Density of states near the Fermi level and work function of films that contain copper from calculation

This table gives the density of states near the Fermi level and work function of 10 films that contain copper. Every value was computed with PBEsol using CP2K 2026.2. All crystal structures had been relaxed with r2SCAN before these calculations.

```
crystal          crystal structure    film  DOS within 0.2 eV of the Fermi level (states/eV per atom)  work function (eV)
Ti2AlCu(001)                P2_1/m  22.5 Å                                                        1.1                4.23
Zr2Cu(110)                  I4/mmm  11.3 Å                                                        1.0                3.95
TiAlCu2(110)               Heusler   6.3 Å                                                        0.8                4.59
Al2Cu(101)                  I4/mcm   3.8 Å                                                        0.5                4.57
Nb2Al3Cu(10-10)           P6_3/mmc  13.3 Å                                                        0.5                4.35
CuAuSnBi(11-20)               P3m1   4.4 Å                                                        0.5                4.37
SrCu2Sb2(100)               P4/nmm   9.1 Å                                                        0.4                4.03
Cu2Ag(11-20)                 P-3m1   5.4 Å                                                        0.4                4.49
Al3NiCuPt(110)                P4mm   8.4 Å                                                        0.3                4.76
Ba2CuO3(100)                  Immm   9.4 Å                                                        0.2                2.56
```

Among all entries, Al3NiCuPt(110) shows the largest work function (4.76 eV) and Ba2CuO3(100) the smallest (2.56 eV). Between work function and density of states near the Fermi level, the table shows no evident link. Crystals that contain aluminium, 5 in all, reach a mean work function of 4.50 eV. The remaining ones come to 3.88 eV.